**Calculated band gaps for crystals that contain aluminium**

The band gaps of 9 crystals that contain aluminium are tabulated below. I obtained them from calculations with PBE+D2, carried out in ABINIT. Structural relaxation was done separately, with PBEsol, before the calculations reported here. Unlike the calculated columns, the mean atomic mass needs nothing beyond the formula.

```
crystal         structure  band gap (eV)  mean atomic mass (u)
AlBSb2              P-4m2            0.0                    70
Al2GaIn2As3P2          Pm            0.8                    64
AlBSbP         I2_12_12_1            0.3                    48
AlBAs2                R3m            0.4                    47
GaAlP2                R3m            1.6                    40
YAl2InO6               R3            3.5                    35
AlGaO3                 Cm            3.3                    29
ScAl2N3              P3m1            3.0                    23
AlN              wurtzite            4.2                    20
```

AlN has the largest band gap in the table, at 4.2 eV, and AlBSb2 the smallest band gap, at 0.0 eV. I see a tendency for the mean atomic mass to run against the band gap: where the band gap is larger, the mean atomic mass is mostly lower. Not every crystal fits. Compared with ScAl2N3, YAl2InO6 has a larger band gap (3.5 eV versus 3.0 eV) but a higher mean atomic mass (35 u versus 23 u).